The volume per atom and bulk modulus of crystals that contain silicon

The table lists the volume per atom and bulk modulus of 7 crystals that contain silicon, calculated with SevenNet-0 in SevenNet 0.13.0.

| crystal | structure | volume per atom (Å³) | bulk modulus (GPa) |
|---|---|---|---|
| HfSi4Ge2SnO16 | C2 | 17.138 | 13.3 |
| TaW3Si7Ge | Imm2 | 14.211 | 192.7 |
| Si2GeSnO8 | P-1 | 9.480 | 224.8 |
| HfVSi4 | Amm2 | 14.756 | 138.1 |
| Si6Ge3C | Cm | 19.058 | 77.1 |
| Mg2SiGeAs4 | I-4 | 24.798 | 52.9 |
| ZrSi4Ge4SnC2 | Pmm2 | 19.088 | 88.1 |

Where the bulk modulus is higher, the volume per atom is usually smaller. Take ZrSi4Ge4SnC2 and HfSi4Ge2SnO16. The bulk modulus of ZrSi4Ge4SnC2 is higher, 88.1 GPa against 13.3 GPa, but its volume per atom, 19.088 Å³, is larger than that of HfSi4Ge2SnO16, 17.138 Å³. The volume per atom ranges from 9.480 Å³ for Si2GeSnO8 to 24.798 Å³ for Mg2SiGeAs4.